We calculated surface energy and mean nearest-neighbour distance for 9 films that contain germanium. The method was MACE-MPA-0, and the program was MACE.

```
crystal          crystal structure    film  surface energy (J/m²)  mean nearest-neighbour distance (Å)
Al2Ge2O7(001)                 C2/c  13.7 Å                   1.13                                1.758
TiGeO4(100)                 Pmn2_1   5.8 Å                   0.83                                1.823
ZnGeN2(100)                 Pna2_1   8.3 Å                   1.50                                1.870
GeO2(10-11)                 P3_121   3.4 Å                   1.06                                1.876
Cu2GeSe3(100)                 Imm2   4.0 Å                   0.23                                2.366
Ni2SiGe(100)                  P2_1   9.2 Å                   0.72                                2.373
Ti2Si3Ge(100)                   C2   6.3 Å                   1.67                                2.561
MoSiGe(110)                   I4mm  11.6 Å                   1.53                                2.581
Tl2CdGeTe4(100)              I-42m  12.5 Å                   0.07                                2.902
```

Knowing the mean nearest-neighbour distance of a crystal here says little about its surface energy. Tl2CdGeTe4(100) has the largest mean nearest-neighbour distance in the table, at 2.902 Å. Al2Ge2O7(001) has the smallest, at 1.758 Å.